# Crystals of space group R3 compared by band gaps

Calculations with LDA in SIESTA 5.4.2 provide the band gaps of the 17 crystals of space group R3 shown in the table below. These calculations start from structures that had already been relaxed with PBEsol. It should be kept in mind that the mean atomic mass is determined by the formula, not by the calculations.

```
crystal,band gap (eV),mean atomic mass (u)
CrIr3Si4,0.00,92.62
Co3RuSi4,0.00,48.78
Pd3RuSi3Ge,0.00,72.15
GaCo4Ge3,0.00,65.42
TiIn3O6,0.00,48.83
AlIn2N3,0.78,49.77
Zn2GeSnO6,1.82,41.81
AlGa5N6,2.40,38.30
KLiTaNbO6,2.52,41.59
Al4GaIn3O12,2.66,35.70
MgZnGe2O6,2.94,33.09
Na2Li2Ta3NbO12,3.06,44.38
NaLiTa2O6,3.16,48.78
Si3Ge3N8,3.16,29.59
Li4TaNb3O12,3.34,33.97
Sc2AlGaO6,4.19,28.26
Y3ScO6,4.51,40.77
```

As a rule, though with some exceptions, the crystals with a higher mean atomic mass are those with a smaller band gap. One departure concerns NaLiTa2O6 and AlGa5N6. With a mean atomic mass of 48.78 u, NaLiTa2O6 exceeds AlGa5N6 (38.30 u), while its band gap, at 3.16 eV, is larger than that of AlGa5N6, at 2.40 eV.

The 10 crystals that contain oxygen have a mean band gap of 2.82 eV, compared with 0.91 eV for the remainder. TiIn3O6 and NaLiTa2O6 have nearly the same mean atomic mass, 48.83 u and 48.78 u, yet clearly different values of band gap, 0.00 eV and 3.16 eV.

Band gaps calculated with LDA are usually smaller than measured ones.